For 14 crystals that contain barium I calculated the band gaps with PW91, using SIESTA. The results are in the table below. Before these calculations, the structures had been relaxed with PBE. The mean atomic mass is not a calculated result. It follows from the formula.

```json
[
  {"crystal": "Ba3SrSn4O12", "structure": "P-42m", "band gap (eV)": 0.80, "mean atomic mass (u)": 58},
  {"crystal": "Ba2CuSe3", "structure": "P-6", "band gap (eV)": 0.00, "mean atomic mass (u)": 96},
  {"crystal": "BaAu2PbO4", "structure": "C2/m", "band gap (eV)": 0.00, "mean atomic mass (u)": 100},
  {"crystal": "BaCaLuAsO6", "structure": "F-43m", "band gap (eV)": 2.88, "mean atomic mass (u)": 52},
  {"crystal": "BaCaLaAsO6", "structure": "F-43m", "band gap (eV)": 3.43, "mean atomic mass (u)": 49},
  {"crystal": "Ba2Pd4Sb3P", "structure": "P4mm", "band gap (eV)": 0.00, "mean atomic mass (u)": 110},
  {"crystal": "BaSrZr2O6", "structure": "Imm2", "band gap (eV)": 3.38, "mean atomic mass (u)": 50},
  {"crystal": "BaTeCNCl", "structure": "P2_1/m", "band gap (eV)": 2.73, "mean atomic mass (u)": 65},
  {"crystal": "Ba2TiPbO6", "structure": "P4/mmm", "band gap (eV)": 0.00, "mean atomic mass (u)": 63},
  {"crystal": "Ba4Zn3CdSe4O4", "structure": "Pm", "band gap (eV)": 0.65, "mean atomic mass (u)": 77},
  {"crystal": "Ba6SiGeI4", "structure": "Fdd2", "band gap (eV)": 0.62, "mean atomic mass (u)": 119},
  {"crystal": "BaSrTi2O6", "structure": "Fm-3m", "band gap (eV)": 1.74, "mean atomic mass (u)": 42},
  {"crystal": "BaAlCdSi2", "structure": "P3m1", "band gap (eV)": 0.00, "mean atomic mass (u)": 67},
  {"crystal": "Ba2Pd4As3P", "structure": "P4mm", "band gap (eV)": 0.00, "mean atomic mass (u)": 96}
]
```

- The 3 crystals that contain arsenic have a mean band gap of 2.10 eV. The others average 0.90 eV.
- As a rule, the larger the band gap, the lower the mean atomic mass, although the trend is not strict.
- One case against the trend: for Ba6SiGeI4 the band gap is 0.62 eV and the mean atomic mass is 119 u, for Ba2CuSe3 the band gap is 0.00 eV and the mean atomic mass is 96 u. The larger band gap here comes with the higher mean atomic mass.

Keep in mind that some of these crystals exist only on paper. Whether all of them can be made is not something these calculations show.